Screening results: lattice parameter b and lattice parameter a for crystals of space group Pmn2_1

This table brings together the lattice parameter b and lattice parameter a of 10 crystals of space group Pmn2_1. The numbers come from calculations with AM05 in VASP.

| crystal | b (Å) | a (Å) |
|---|---|---|
| TiPdGe2 | 5.8706 | 4.05 |
| TaNiSi2 | 5.2737 | 4.01 |
| GaInSe2 | 4.7052 | 3.96 |
| AlInSe2 | 4.7171 | 3.95 |
| TiNiGe2 | 5.7202 | 3.89 |
| TiCoGe2 | 5.7040 | 3.88 |
| ZrNiSi2 | 5.6208 | 3.85 |
| HfNiSi2 | 5.5865 | 3.84 |
| TiNiSi2 | 5.4005 | 3.79 |
| NiPtSi2 | 5.3272 | 3.49 |

The lattice parameter a spans from 3.49 Å for NiPtSi2 up to 4.05 Å for TiPdGe2. We see no clear connection between the lattice parameter b and the lattice parameter a across these crystals. Replacing one element by heavier members of its group gives TiNiSi2 3.79 Å, ZrNiSi2 3.85 Å, HfNiSi2 3.84 Å, with the lattice parameter a moving up and down rather than one way.